The following table collects calculated minimum direct gap, ionisation energy and surface energy for 13 films that contain oxygen. We obtain them with PW91 in SIESTA 5.4.2.

| crystal | crystal structure | film | minimum direct gap (eV) | ionisation energy (eV) | surface energy (J/m²) |
|---|---|---|---|---|---|
| Al2O3(100) | C2/m | 11.6 Å | 4.4 | 7.1 | 0.85 |
| YTaO4(010) | P2/c | 16.3 Å | 4.2 | 7.4 | 0.68 |
| MgO(001) | rock salt | 6.3 Å | 3.7 | 5.1 | 1.02 |
| GeO2(0001) | P3_121 | 9.6 Å | 3.3 | 8.1 | 0.69 |
| BaO2(001) | I4/mmm | 3.5 Å | 3.0 | 4.0 | 0.30 |
| TaInO4(010) | P2/c | 11.6 Å | 2.9 | 7.0 | 0.76 |
| MgZnO2(11-20) | P3m1 | 9.9 Å | 2.1 | 5.8 | 1.27 |
| TiO2(001) | P4_2/mnm | 7.4 Å | 1.5 | 5.5 | 1.66 |
| ZnO(10-10) | wurtzite | 5.6 Å | 1.5 | 6.1 | 1.00 |
| ZrSiO4(110) | F-43m | 11.7 Å | 1.2 | 5.4 | 1.41 |
| SnO2(100) | rutile | 9.6 Å | 1.1 | 7.8 | 1.09 |
| Mg2ZnO3(001) | Immm | 4.5 Å | 0.4 | 3.6 | 2.39 |
| Au2O3(010) | Fdd2 | 13.0 Å | 0.2 | 6.5 | 1.23 |

- The surface energy and the minimum direct gap tend to move in opposite directions: a higher surface energy usually comes with a smaller minimum direct gap.
- The tendency does not hold for Al2O3(100) and BaO2(001). Although Al2O3(100) has a higher surface energy (0.85 J/m² against 0.30 J/m²), its minimum direct gap is larger than that of BaO2(001) (4.4 eV against 3.0 eV).
- The smallest minimum direct gap belongs to Au2O3(010) (0.2 eV), the largest minimum direct gap to Al2O3(100) (4.4 eV).